Volume per atom, density and band gap in a set of crystals that contain oxygen

What follows is a table of volume per atom, density and band gap for 12 crystals that contain oxygen, computed with LDA in the unnamed plane-wave code. Mean atomic masses are taken from the formulas rather than calculated.

| crystal | structure | volume per atom (Å³) | mean atomic mass (u) | density (g/cm³) | band gap (eV) |
|---|---|---|---|---|---|
| SrO | NiAs type | 15.94 | 52 | 5.40 | 3.0 |
| EuO | rock salt | 15.79 | 84 | 8.83 | 0.0 |
| CrBrO | Pmmn | 15.11 | 49 | 5.42 | 0.0 |
| SiO2 | P4_12_12 | 14.06 | 20 | 2.37 | 5.5 |
| SrAgO3 | cubic perovskite | 12.53 | 49 | 6.45 | 0.0 |
| SnO2 | R-3m | 12.12 | 50 | 6.88 | 1.6 |
| Ga2O3 | Cmc2_1 | 11.70 | 37 | 5.32 | 2.7 |
| Cu3O2 | I4/mmm | 10.97 | 45 | 6.74 | 0.0 |
| SnO2 | Pnma | 10.59 | 50 | 7.88 | 0.7 |
| Al2O3 | corundum | 8.32 | 20 | 4.07 | 6.4 |
| CO2 | Pnnm | 8.18 | 15 | 2.98 | 0.7 |
| Al2O3 | Cmcm | 7.95 | 20 | 4.26 | 4.9 |

By and large, the band gap is smaller for crystals whose density is higher. SrO goes against this: its density is higher than that of CO2 (5.40 g/cm³ against 2.98 g/cm³), yet its band gap is larger, 3.0 eV against 0.7 eV. Similar density doesn't guarantee similar band gap. For CrBrO and Ga2O3, the density is 5.42 g/cm³ and 5.32 g/cm³, while the band gap is 0.0 eV and 2.7 eV.